Below are 6 crystals that contain selenium. The columns give their effective hole mass, effective electron mass and band gap. These values come from TASK calculations in GPAW 26.7.0. Before these calculations, the structures had been relaxed with PBE+D3(BJ). The mean atomic mass is not a calculated result. It follows from the formula.

| crystal | hole mass (mₑ) | electron mass (mₑ) | band gap (eV) | mean atomic mass (u) |
|---|---|---|---|---|
| MoSeS (P6_3mc) | 0.73 | 0.57 | 0.951 | 69 |
| SeBr4 (P2_12_12_1) | 2.73 | 1.04 | 2.017 | 80 |
| WMoSe3S (P3m1) | 0.80 | 0.66 | 0.729 | 91 |
| WMoSe4 (P-6m2) | 0.81 | 0.54 | 1.088 | 99 |
| WTeSe (P6_3mc) | 0.81 | 0.44 | 0.996 | 130 |
| BiSbTe2Se (R3m) | 0.07 | 0.13 | 0.490 | 133 |

Crystals with a larger effective hole mass mostly have a larger band gap as well. This is a tendency, not a strict rule. Compare WMoSe3S with MoSeS. The effective hole mass is larger for WMoSe3S, at 0.80 mₑ against 0.73 mₑ. The band gap of WMoSe3S, 0.729 eV, is nevertheless smaller than that of MoSeS, 0.951 eV. Of all crystals here, SeBr4 has the largest effective hole mass. Its value is 2.73 mₑ. The smallest effective hole mass is that of BiSbTe2Se, at 0.07 mₑ.